**Results for crystals of space group Cmmm: longitudinal speed of sound and Poisson's ratio**

The table below lists longitudinal speed of sound and Poisson's ratio for 10 crystals of space group Cmmm, all calculated with PET-OMat-S in UPET.

| crystal | longitudinal speed of sound (km/s) | Poisson's ratio |
|---|---|---|
| MnNi7 | 5.79 | 0.284 |
| MnFe7 | 5.52 | 0.258 |
| Fe7Co | 5.47 | 0.248 |
| Ca2NiH4 | 5.38 | 0.230 |
| CoCu3 | 5.10 | 0.329 |
| Ta3ZnGa | 4.75 | 0.269 |
| Co2IrSn3 | 4.65 | 0.288 |
| MnPd7 | 4.23 | 0.334 |
| MnPt7 | 3.75 | 0.361 |
| GaIn3 | 2.73 | 0.420 |

The longitudinal speed of sound and the Poisson's ratio tend to move in opposite directions: where the longitudinal speed of sound is higher, the Poisson's ratio is mostly lower. The tendency does not hold for MnNi7 compared with Ca2NiH4. Although the longitudinal speed of sound of MnNi7 is higher, at 5.79 km/s against 5.38 km/s, its Poisson's ratio of 0.284 is higher than the 0.230 of Ca2NiH4. The highest Poisson's ratio in the table belongs to GaIn3 (0.420), the lowest to Ca2NiH4 (0.230).